**Computed ionisation energy, surface energy, minimum direct gap and electron affinity across films with (001) faces**

The ionisation energy, surface energy, minimum direct gap and electron affinity of 10 films with (001) faces follow, all computed in the unnamed code with r2SCAN.

| crystal | crystal structure | film | ionisation energy (eV) | surface energy (J/m²) | minimum direct gap (eV) | electron affinity (eV) |
|---|---|---|---|---|---|---|
| CaC2(001) | I4/mmm | 15.8 Å | 6.362 | 0.71 | 1.90 | 4.462 |
| RuS2(001) | Pa-3 | 5.6 Å | 5.146 | 1.25 | 1.20 | 4.031 |
| GeO2(001) | P4_12_12 | 18.0 Å | 8.330 | 1.68 | 2.79 | 5.551 |
| TiO2(001) | Pnma | 9.0 Å | 6.917 | 0.84 | 3.22 | 3.841 |
| LiBr(001) | rock salt | 16.5 Å | 6.922 | 0.16 | 5.77 | 1.170 |
| ScN(001) | rock salt | 6.7 Å | 3.627 | 1.38 | 0.54 | 3.084 |
| CO2(001) | P4_12_12 | 4.2 Å | 9.412 | -0.62 | 6.05 | 3.469 |
| Al2O3(001) | C2/m | 16.5 Å | 6.846 | 1.73 | 3.68 | 3.169 |
| PbSe(001) | rock salt | 12.5 Å | 4.631 | 0.21 | 1.38 | 3.251 |
| ZnGeO3(001) | Pnma | 5.0 Å | 6.863 | 1.27 | 2.26 | 4.747 |

As a rule, where the ionisation energy is higher, the minimum direct gap is larger too. Compare GeO2(001) with Al2O3(001): the ionisation energy of GeO2(001) is higher at 8.330 eV (against 6.846 eV), but its minimum direct gap of 2.79 eV is smaller than the 3.68 eV of Al2O3(001).

The crystals TiO2(001) and LiBr(001) have nearly the same ionisation energy, 6.917 eV and 6.922 eV, but clearly different minimum direct gaps, 3.22 eV and 5.77 eV. Of the crystals listed, 5 contain oxygen. Their mean ionisation energy is 7.674 eV, that of the others 5.338 eV.